**Table of outward shift of the neighbours and maximum atomic spin moment for point defects in crystals that contain cobalt**

For 15 point defects in crystals that contain cobalt, the table gives outward shift of the neighbours and maximum atomic spin moment as calculated with PBE in VASP 6.6.1.

```
crystal     crystal structure                                                             defect  mean outward shift of neighbours (Å)  max. spin moment of an atom (μB)
YCo3B2                 P6/mmm                                 Co-on-B antisite, cell of 36 atoms                                 0.209                               1.5
VCo2MoSi2               P-4m2                                 Co-on-V antisite, cell of 24 atoms                                 0.096                               1.7
Co9S8                   Fm-3m                   Co-on-S antisite (4-fold site), cell of 34 atoms                                 0.087                               2.0
MnCo2Ge               Heusler                                Ge-on-Co antisite, cell of 32 atoms                                 0.080                               3.1
Al3FeCo4                Im-3m                                Al-on-Co antisite, cell of 32 atoms                                 0.077                               2.6
Co2SiO4                spinel                                       Co vacancy, cell of 27 atoms                                 0.067                               2.8
La2AlCo2As               P4mm                                       As vacancy, cell of 23 atoms                                 0.063                               0.3
NbCo2             cubic Laves                                Nb-on-Co antisite, cell of 24 atoms                                 0.035                               0.0
LuYCo4                  F-43m                                       Co vacancy, cell of 23 atoms                                 0.034                               1.1
CoNi3Si8                 Pmmm  Co-on-Si antisite (next to 2 Co, 2 Ni and 6 Si), cell of 24 atoms                                −0.016                               1.2
CoPd3              Cu3Au type                                Co-on-Pd antisite, cell of 32 atoms                                −0.046                               2.1
Al2Co               CdI2 type                                Co-on-Al antisite, cell of 27 atoms                                −0.059                               0.9
CoCu2SiS4               I-42m                                Si-on-Cu antisite, cell of 32 atoms                                −0.059                               1.8
Zr2Co2SbP                 R3m                                Zr-on-Sb antisite, cell of 24 atoms                                −0.060                               0.1
Fe2Co3                 I4/mmm                         Co vacancy (8-fold site), cell of 24 atoms                                −0.074                               2.8
```

The outward shift of the neighbours ranges from −0.074 Å for the Co vacancy in Fe2Co3 to 0.209 Å for the Co-on-B antisite in YCo3B2. Here the maximum atomic spin moment says little about the outward shift of the neighbours.